**Table of density of states near the Fermi level and outward shift of the neighbours for point defects in crystals that contain iridium**

The table lists density of states near the Fermi level and outward shift of the neighbours for 9 point defects in crystals that contain iridium, calculated with PBEsol in the unnamed plane-wave code.

| crystal | crystal structure | defect | DOS within 0.4 eV of the Fermi level (states/eV per atom) | mean outward shift of neighbours (Å) |
|---|---|---|---|---|
| Ni5Pt2IrSi8 | Pm | Pt-on-Ni antisite (site 2 of 5), cell of 32 atoms | 0.26 | 0.07 |
| Ni3IrSi4 | Pm | Ir-on-Ni antisite (site 3 of 3), cell of 32 atoms | 0.27 | 0.05 |
| LaIr3Ge2 | P6/mmm | Ge vacancy, cell of 35 atoms | 0.42 | -0.02 |
| La2CuIr4Si3 | P-4m2 | Si vacancy (5-fold site), cell of 29 atoms | 0.48 | 0.07 |
| Ti4Ni3IrSi4 | Pm | Ir-on-Ni antisite (site 3 of 3), cell of 24 atoms | 0.62 | 0.03 |
| PaIr3 | P4/mmm | Ir-on-Pa antisite, +2.4% biaxial strain in the (001) plane, cell of 32 atoms | 0.76 | -0.08 |
| La8Pt5Ir | I-4 | Ir-on-Pt antisite (site 2 of 2), cell of 28 atoms | 0.82 | -0.06 |
| Cu6RhIr | P-6m2 | Ir-on-Cu antisite (site 1 of 2), cell of 24 atoms | 0.88 | 0.02 |
| TaCo2Ir | P4/mmm | Ir vacancy, cell of 31 atoms | 0.90 | -0.03 |

The table shows a tendency for the outward shift of the neighbours to be smaller in crystals whose density of states near the Fermi level is higher. The tendency does not hold in every case. Compare the Ir-on-Ni antisite in Ti4Ni3IrSi4 and the Ge vacancy in LaIr3Ge2: the former has the higher density of states near the Fermi level (0.62 states/eV per atom against 0.42 states/eV per atom), but its outward shift of the neighbours is larger (0.03 Å against -0.02 Å). The 4 crystals that contain silicon have a mean outward shift of the neighbours of 0.06 Å, the remaining ones a mean of -0.03 Å.